Calculations with r2SCAN in the unnamed plane-wave code were carried out for 6 crystals of space group P4mm that contain platinum, and the resulting Poisson's ratio and c-axis product of resistivity and mean free path are collected below.

```
crystal    Poisson's ratio  c-axis product of resistivity and mean free path (×10⁻¹⁶ Ω m²)
Al3CoNiPt            0.314                                                          13.494
Cu2PtRh              0.337                                                          11.534
PtRhMo2              0.343                                                          17.618
PtRhRu2              0.262                                                           6.816
PtRhIr2              0.275                                                           6.688
CuPtIrRu             0.276                                                          12.088
```

Values of the c-axis product of resistivity and mean free path range from 6.688 ×10⁻¹⁶ Ω m² for PtRhIr2 to 17.618 ×10⁻¹⁶ Ω m² for PtRhMo2. Crystals with a larger c-axis product of resistivity and mean free path tend to have a higher Poisson's ratio as well, though not without exceptions. One departure from this is found for Al3CoNiPt compared with Cu2PtRh. The c-axis product of resistivity and mean free path is larger for Al3CoNiPt (13.494 ×10⁻¹⁶ Ω m² against 11.534 ×10⁻¹⁶ Ω m²), but the Poisson's ratio is lower (0.314 against 0.337).